We calculated the volume per atom, density of states near the Fermi level and Fermi velocity of 10 crystals of space group R3m with r2SCAN+rVV10. The calculations were run in VASP. The results are in the table.

```
crystal  volume per atom (Å³)  DOS within 0.2 eV of the Fermi level (states/eV per atom)  mean Fermi velocity (×10⁵ m/s)
BSbAsP                  18.60                                                       0.22                           13.54
GaBSbAs                 19.67                                                       0.33                            9.48
PdPtTe2                 22.93                                                       0.46                            8.01
InBAsP                  18.25                                                       0.24                            7.75
SnTeSe                  27.58                                                       0.50                            6.83
PdPtSe2                 19.62                                                       0.51                            6.60
ZrCrCN                  10.87                                                       0.25                            4.08
NbSe2                   22.24                                                       0.92                            2.34
TaTeS                   23.23                                                       0.92                            2.18
TiTe2                   27.89                                                       0.54                            2.03
```

TiTe2 has the largest volume per atom in the table, at 27.89 Å³. ZrCrCN has the smallest volume per atom, at 10.87 Å³. The density of states near the Fermi level and the volume per atom tend to rise together. A crystal with a higher density of states near the Fermi level usually has a larger volume per atom too. Compare NbSe2 with SnTeSe. The density of states near the Fermi level is higher for NbSe2 (0.92 states/eV per atom) than for SnTeSe (0.50 states/eV per atom). But the volume per atom of NbSe2 (22.24 Å³) is smaller than that of SnTeSe (27.58 Å³). 4 crystals in the table contain tellurium. Their mean volume per atom is 25.41 Å³. The other crystals have a mean volume per atom of 18.21 Å³. Some of these crystals exist only on paper. The calculations do not show whether all of them can be made.